Each row holds one of 14 point defects in crystals that contain lead, with its distance to the site's neighbours and change in volume per atom as calculated by PBEsol in VASP.

```json
[
  {"crystal": "Si2PbC3", "crystal structure": "P6_3mc", "defect": "B-doped, cell of 36 atoms", "mean distance to neighbours (Å)": 1.94, "change in volume (%)": 0.54},
  {"crystal": "SnPb2Se3", "crystal structure": "P-3m1", "defect": "I-doped, cell of 24 atoms", "mean distance to neighbours (Å)": 3.25, "change in volume (%)": 3.12},
  {"crystal": "SnPb2TeSe2", "crystal structure": "C2/m", "defect": "Sb-doped, cell of 30 atoms", "mean distance to neighbours (Å)": 2.95, "change in volume (%)": 0.75},
  {"crystal": "SnPbTeS", "crystal structure": "R3m", "defect": "Bi-doped, cell of 28 atoms", "mean distance to neighbours (Å)": 3.01, "change in volume (%)": 0.40},
  {"crystal": "Au2PbP2", "crystal structure": "Cmcm", "defect": "Si-doped, cell of 30 atoms", "mean distance to neighbours (Å)": 3.05, "change in volume (%)": -1.36},
  {"crystal": "Sn2PbC3", "crystal structure": "P3m1", "defect": "In-doped, cell of 24 atoms", "mean distance to neighbours (Å)": 2.23, "change in volume (%)": 0.20},
  {"crystal": "ZrTaPb2O6", "crystal structure": "P4/mmm", "defect": "8.33% N", "mean distance to neighbours (Å)": 1.93, "change in volume (%)": 0.61},
  {"crystal": "Si5PbC6", "crystal structure": "Cm", "defect": "Ge-doped, cell of 24 atoms", "mean distance to neighbours (Å)": 2.01, "change in volume (%)": 1.04},
  {"crystal": "BaGe2PbO6", "crystal structure": "P4/mmm", "defect": "25% Al", "mean distance to neighbours (Å)": 1.96, "change in volume (%)": -0.68},
  {"crystal": "TlPbI3", "crystal structure": "Cmcm", "defect": "Sb-doped, cell of 30 atoms", "mean distance to neighbours (Å)": 3.10, "change in volume (%)": 0.01},
  {"crystal": "SrTi2PbO6", "crystal structure": "P4mm", "defect": "16.7% Cl", "mean distance to neighbours (Å)": 2.37, "change in volume (%)": 27.12},
  {"crystal": "V2Pb3O8", "crystal structure": "C2", "defect": "Al-doped, cell of 26 atoms", "mean distance to neighbours (Å)": 2.47, "change in volume (%)": 0.55},
  {"crystal": "Ni3Pb2S2", "crystal structure": "R-3m", "defect": "Fe-doped, cell of 28 atoms", "mean distance to neighbours (Å)": 2.19, "change in volume (%)": -0.11},
  {"crystal": "SnPbTeSe", "crystal structure": "R3m", "defect": "Bi-doped, cell of 28 atoms", "mean distance to neighbours (Å)": 3.12, "change in volume (%)": -0.67}
]
```

The table's largest change in volume per atom belongs to SrTi2PbO6 with 16.7% Cl (27.12 %), its smallest to Si-doped Au2PbP2 (-1.36 %). In these data, the distance to the site's neighbours does not follow the change in volume per atom in any clear way. B-doped Si2PbC3 and Al-doped V2Pb3O8 match closely in change in volume per atom (0.54 % against 0.55 %) and still differ clearly in distance to the site's neighbours (1.94 Å against 2.47 Å). The 4 crystals that contain oxygen have a mean change in volume per atom of 6.90 %. The others average 0.39 %.